Maximum atomic spin moment and maximum gap near the Fermi level for a set of point defects in crystals that contain zinc

The data cover 6 point defects in crystals that contain zinc. For each one the table gives the maximum atomic spin moment and maximum gap near the Fermi level. We calculated them with B3LYP, using VASP. Before these calculations, all structures had been relaxed with r2SCAN.

| crystal | crystal structure | defect | max. spin moment of an atom (μB) | max. gap near the Fermi level (eV) |
|---|---|---|---|---|
| Cu2ZnSnSe4 | I-4 | Co-doped, cell of 40 atoms | 2.3 | 0.396 |
| Cu2ZnSnS4 | I-42m | Mn-doped, cell of 32 atoms | 4.0 | 0.724 |
| ScZnGaO4 | R3m | P-doped, cell of 28 atoms | 0.4 | 1.214 |
| ZnAlInSe4 | I-4 | Cl-doped, cell of 35 atoms | 0.2 | 1.296 |
| Mg3ZnO4 | Cmmm | Mg vacancy (site 1 of 2), cell of 31 atoms | 0.3 | 4.135 |
| ZnF2 | Pbcn | Zn vacancy, cell of 23 atoms | 0.2 | 5.465 |

The maximum gap near the Fermi level is largest for the Zn vacancy in ZnF2 and smallest for Co-doped Cu2ZnSnSe4. The values are 5.465 eV and 0.396 eV. The table shows a trend. Where the maximum gap near the Fermi level is larger, the maximum atomic spin moment is mostly smaller. Compare Mn-doped Cu2ZnSnS4 and Co-doped Cu2ZnSnSe4. Mn-doped Cu2ZnSnS4 has the larger maximum gap near the Fermi level, 0.724 eV against 0.396 eV. But its maximum atomic spin moment is larger, 4.0 μB against 2.3 μB.